## Films with (100) faces: electron affinity, band gap and ionisation energy

Listed here are 9 films with (100) faces and their electron affinity, band gap and ionisation energy, each value calculated by CP2K with PBE+D3(BJ). Before these runs, each structure was relaxed with r2SCAN.

| crystal | crystal structure | film | electron affinity (eV) | band gap (eV) | ionisation energy (eV) |
|---|---|---|---|---|---|
| AlGa2Sb2As(100) | Imm2 | 4.3 Å | 4.1 | 0.864 | 4.948 |
| AlGa4As5(100) | Imm2 | 8.1 Å | 3.8 | 1.110 | 4.887 |
| BaCdPF(100) | P4/nmm | 8.7 Å | 2.5 | 1.143 | 3.603 |
| Ca4P2O(100) | I4/mmm | 4.5 Å | 1.8 | 1.306 | 3.102 |
| Al4GaP5(100) | Imm2 | 7.8 Å | 4.2 | 1.480 | 5.703 |
| SrBiClO2(100) | Cmcm | 8.5 Å | 4.2 | 1.528 | 5.681 |
| AlGa2N3(100) | Imm2 | 6.3 Å | 3.8 | 1.889 | 5.682 |
| GaAlN2(100) | P-4m2 | 14.1 Å | 3.5 | 2.125 | 5.620 |
| Mg2Ge3O8(100) | C2/m | 14.6 Å | 2.3 | 3.139 | 5.447 |

On the whole, ionisation energy follows electron affinity: the larger the electron affinity, the higher the ionisation energy, with exceptions. Compare AlGa2Sb2As(100) and GaAlN2(100). AlGa2Sb2As(100) has a larger electron affinity (4.1 eV vs 3.5 eV), but its ionisation energy is lower: 4.948 eV vs 5.620 eV. Electron affinity averages 3.9 eV over the 5 crystals that contain gallium and 2.7 eV over the remaining ones.